The table lists the mean nearest-neighbour distance, Young's modulus and elastic constant C33 of 14 crystals of space group R3m, as calculated with PET-OMat-S in UPET.

```
crystal       mean nearest-neighbour distance (Å)  Young's modulus (GPa)  C33 (GPa)
HfTi4V2N7                                   2.118                  371.8     428.16
Zr3HfC3N                                    2.307                  391.9     426.32
Mo3N2                                       2.155                  187.8     394.84
V2Ni9W                                      2.501                  225.5     356.23
ZrNbMoC2                                    2.204                  269.6     352.38
Y3AlInN5                                    2.339                  188.6     308.23
Li3Hf2Ir3B                                  2.231                  171.5     236.42
Li4CuAuSb2                                  2.758                   52.7     113.51
Ga5Sb2As2P                                  2.503                   82.8     113.43
Al2Ga3Sb2As3                                2.529                   81.0     111.84
Al4InSb2As3                                 2.564                   76.9     109.61
Al2Ga3Bi2Sb3                                2.715                   62.5      84.22
SrZrPI                                      2.836                   57.1      65.66
MgMnTe2                                     2.760                   31.6      56.83
```

The elastic constant C33 of HfTi4V2N7, 428.16 GPa, is the highest value in the table. At the other end, 56.83 GPa is obtained for MgMnTe2. In general, the elastic constant C33 is higher where the Young's modulus is higher. Al4InSb2As3 and Li4CuAuSb2 go against this. Although the Young's modulus of Al4InSb2As3 (76.9 GPa) is higher than that of Li4CuAuSb2 (52.7 GPa), a lower elastic constant C33 is obtained for Al4InSb2As3: 109.61 GPa against 113.51 GPa. The mean elastic constant C33 is 389.39 GPa for the 4 crystals that contain nitrogen and 160.01 GPa for all others.